## Computed minimum direct gaps of selected crystals that contain scandium

Listed here are the minimum direct gaps of 12 crystals that contain scandium, as obtained from HSE06 calculations run in VASP. All structures come from a preceding relaxation carried out with r2SCAN. Mind that the mean atomic mass is not calculated here. It is fixed by the chemical formula.

| crystal | structure | mean atomic mass (u) | minimum direct gap (eV) |
|---|---|---|---|
| Sc2Hg3Sb4 | P-43m | 130.97 | 1.12 |
| ScZn2Se3F | P-6m2 | 61.66 | 2.26 |
| ScIn5N6 | P31m | 58.59 | 1.62 |
| ScAlBi2O6 | P4/mmm | 58.59 | 2.17 |
| Sc3AlCd2O8 | R-3m | 36.76 | 4.08 |
| Sc2TiSnO7 | Cm | 33.50 | 6.03 |
| YSc2Al2N5 | C2/m | 30.28 | 2.27 |
| Sc3InB2N6 | C2 | 29.61 | 1.94 |
| ScAlN2 | R3m | 24.99 | 4.37 |
| NaScF4 | R-3m | 23.99 | 8.66 |
| ScAlO3 | R3m | 23.99 | 4.89 |
| ScAl5N6 | P-4m2 | 21.99 | 3.98 |

- The largest minimum direct gap in the table belongs to NaScF4, at 8.66 eV. The smallest belongs to Sc2Hg3Sb4, at 1.12 eV.
- There is a tendency for the minimum direct gap to be smaller when the mean atomic mass is higher.
- One exception is Sc2TiSnO7. Its mean atomic mass is higher than that of ScAl5N6 (33.50 u against 21.99 u), and still its minimum direct gap, at 6.03 eV, is larger than that of ScAl5N6, at 3.98 eV.